### Results for crystals that contain arsenic: minimum optical phonon frequency and minimum direct gap

We calculated the minimum optical phonon frequency and minimum direct gap of 12 crystals that contain arsenic with PBEsol, using the unnamed plane-wave code. The results are collected in the table.

| crystal | structure | min. optical phonon at Γ (cm⁻¹) | minimum direct gap (eV) |
|---|---|---|---|
| Al3Ga2As5 | C2 | 90.3 | 1.32 |
| BaBiAsO6 | P312 | 89.6 | 1.84 |
| Al4SbAs3 | P-43m | 78.5 | 0.65 |
| Ga3As2P | I-4m2 | 71.9 | 0.84 |
| Ga2AsP | Pmn2_1 | 71.5 | 1.03 |
| AlGa5As2P4 | Cm | 70.8 | 1.29 |
| Ga3AlAs4 | P-4m2 | 65.7 | 0.74 |
| Al2Ga2As3P | Amm2 | 58.4 | 1.12 |
| GaAl3As4 | R3m | 52.4 | 1.17 |
| Ga2In2AsP3 | Cm | 49.5 | 0.59 |
| AlIn4As3P2 | I-4m2 | 44.7 | 0.37 |
| Mg4As2S | P-6m2 | 30.2 | 0.64 |

The minimum optical phonon frequency was highest for Al3Ga2As5 (90.3 cm⁻¹) and lowest for Mg4As2S (30.2 cm⁻¹). There was a general trend in the table for the minimum direct gap to be larger when the minimum optical phonon frequency was higher. An exception to this was found in Al4SbAs3 compared with GaAl3As4: 78.5 cm⁻¹ against 52.4 cm⁻¹ for the minimum optical phonon frequency, which is higher for Al4SbAs3, but 0.65 eV against 1.17 eV for the minimum direct gap, which is smaller for Al4SbAs3.